**Crystals that contain yttrium: band gaps**

We ran SCAN in GPAW 26.7.0 on 18 crystals that contain yttrium. What came out is the band gaps you see in the table. We didn't relax the structures in this step. They'd been relaxed with PBEsol before. The mean atomic mass is just the formula, worked out. No calculation needed.

| crystal | mean atomic mass (u) | band gap (eV) |
|---|---|---|
| LuY (R-3m) | 132 | 0.000 |
| YAlO3 (R3) | 33 | 4.676 |
| Y2GaN3 (P3m1) | 48 | 1.216 |
| YCu2Ge2 (I4/mmm) | 72 | 0.000 |
| LaYAl2O6 (I-42m) | 38 | 4.202 |
| Y3TaO7 (Cmcm) | 51 | 3.946 |
| Y2Al3Ga3N8 (Pm) | 36 | 2.652 |
| YInN2 (P3m1) | 58 | 0.847 |
| LuY (CsCl type) | 132 | 0.000 |
| YScGaN3 (P3m1) | 41 | 1.207 |
| YGa2InO6 (R3) | 44 | 3.079 |
| Y2Zn17 (R-3m) | 68 | 0.000 |
| YInCu2 (Heusler) | 83 | 0.000 |
| LuY (WC type) | 132 | 0.000 |
| Y2O3 (P-42_1c) | 45 | 3.825 |
| Y2PdPtBi2 (R3m) | 150 | 0.000 |
| LaYAl2O6 (R32) | 38 | 5.170 |
| YAlN2 (P3m1) | 36 | 2.228 |

Now group them. Crystals that contain oxygen: 6 of them, mean band gap 4.150 eV. All the others: mean band gap 0.679 eV. Put the band gap next to the mean atomic mass. Mostly, when one goes up, the other goes down. But look at Y3TaO7 and YScGaN3. Y3TaO7 has the larger band gap, 3.946 eV against 1.207 eV. Yet its mean atomic mass is higher: 51 u against 41 u. Put Y2O3 and YAlN2 side by side as well. Band gap: 3.825 eV for Y2O3, 2.228 eV for YAlN2. So Y2O3 is the one with the larger band gap. Mean atomic mass: 45 u for Y2O3, 36 u for YAlN2. Here the mean atomic mass of Y2O3 is the higher one.